Density of states near the Fermi level and degree of spin polarisation near the Fermi level of crystals of space group P4/mmm

The table below lists the density of states near the Fermi level and degree of spin polarisation near the Fermi level of 10 crystals of space group P4/mmm, which we calculate with LDA in FLEUR MaX-R8.1. A relaxation with PBEsol provides the crystal structures for these calculations. Unlike the other values, the mean atomic mass follows directly from the formula.

| crystal | DOS within 0.2 eV of the Fermi level (states/eV per atom) | degree of spin polarisation (%) | mean atomic mass (u) |
|---|---|---|---|
| Sr2MnFeO6 | 0.4 | 35.11 | 38 |
| In2CoCu | 0.5 | 20.04 | 88 |
| FePt | 0.7 | 24.76 | 125 |
| Nb2FeRu | 0.9 | 35.98 | 86 |
| Fe5Co3Pd2 | 0.9 | 62.48 | 67 |
| Fe5Co4Ni | 1.1 | 68.24 | 57 |
| Co6NiPt | 1.2 | 62.92 | 76 |
| Fe6NiPt | 1.3 | 38.41 | 74 |
| Mn2Ni5Pt | 1.3 | 23.18 | 75 |
| Co5NiRu2 | 1.4 | 20.58 | 69 |

For density of states near the Fermi level, the values run between 0.4 states/eV per atom for Sr2MnFeO6 and 1.4 states/eV per atom for Co5NiRu2. Across the table, mean atomic mass and density of states near the Fermi level vary without a clear pattern between them. A mean density of states near the Fermi level of 1.3 states/eV per atom holds for the 5 crystals that contain nickel, against 0.7 states/eV per atom for the remaining ones.